# Table of minimum direct gap, lattice thermal conductivity at 300 K and density for crystals that contain aluminium

This table holds minimum direct gap, lattice thermal conductivity at 300 K and density for 15 crystals that contain aluminium. The values come from r2SCAN calculations run in the unnamed plane-wave code. Keep in mind that these calculations say nothing about whether every crystal here can actually be made. Some exist only on paper.

```
crystal,structure,minimum direct gap (eV),lattice thermal conductivity at 300 K (W/(m K)),density (g/cm³)
Al3Ga2P5,I-4m2,1.958,41.85,3.05
GaAlP2,Pmn2_1,1.850,47.21,3.23
GaAlP2,I-42d,1.914,44.82,3.23
Al3Ga2InP6,P3m1,1.552,37.13,3.39
Al2Ga3P5,R3m,2.316,48.59,3.41
Al6As5P,P3m1,2.274,57.53,3.49
Al3In2As2P3,R3m,1.548,23.72,3.91
Al3InAs4,Pmm2,1.702,26.30,4.26
AlIn4As2P3,R3m,0.832,19.69,4.71
Al3Ga3Sb5As,P3m1,0.403,24.37,4.81
InAlSb2,Pmn2_1,0.815,13.18,4.98
AlIn2SbAs2,Cm,0.485,13.81,5.13
AlGa2In2Sb5,I-4m2,0.425,14.05,5.31
Ga3AlN4,R3m,2.615,128.01,5.45
AlGa3InN5,R3m,1.166,68.90,5.83
```

Ga3AlN4 tops the table in minimum direct gap with 2.615 eV, while Al3Ga3Sb5As comes last with 0.403 eV. Crystals with a higher lattice thermal conductivity at 300 K mostly have a larger minimum direct gap as well. The tendency does not hold for AlGa3InN5 and Al3Ga2P5. The lattice thermal conductivity at 300 K of AlGa3InN5 is higher, at 68.90 W/(m K) against 41.85 W/(m K), but its minimum direct gap is smaller: 1.166 eV against 1.958 eV.